For this entry we calculated the density of states near the Fermi level and maximum atomic spin moment of 8 crystals of space group I4/mmm, using HSE06 as implemented in the unnamed code. Keep in mind that the mean atomic mass is fixed by the formula and is not an output of the calculations.

```
crystal      DOS within 0.2 eV of the Fermi level (states/eV per atom)  mean atomic mass (u)  max. spin moment of an atom (μB)
Al2Ni5Pt                                                          0.18                  67.8                             0.646
Al2Ni5Pd                                                          0.22                  56.7                             0.624
MnCo5Ni2                                                          0.26                  58.4                             3.848
AlNi7                                                             0.26                  54.7                             1.004
Al2CoNi5                                                          0.28                  50.8                             2.004
Sc2Zn4FeGe2                                                       0.32                  61.4                             2.916
Fe2NiPt5                                                          0.34                 143.2                             3.806
Fe2PdPt5                                                          0.39                 149.2                             3.845
```

No crystal in the table has a maximum atomic spin moment above that of MnCo5Ni2 (3.848 μB) or below that of Al2Ni5Pd (0.624 μB). There is a rough trend in the table: a higher density of states near the Fermi level mostly comes with a larger maximum atomic spin moment. Take Sc2Zn4FeGe2 (density of states near the Fermi level 0.32 states/eV per atom, maximum atomic spin moment 2.916 μB) and MnCo5Ni2 (density of states near the Fermi level 0.26 states/eV per atom, maximum atomic spin moment 3.848 μB). The first has the higher density of states near the Fermi level, but its maximum atomic spin moment is smaller, which goes against the trend. Averaged over the 4 crystals that contain aluminium, the maximum atomic spin moment is 1.070 μB, compared with 3.604 μB for the remaining ones.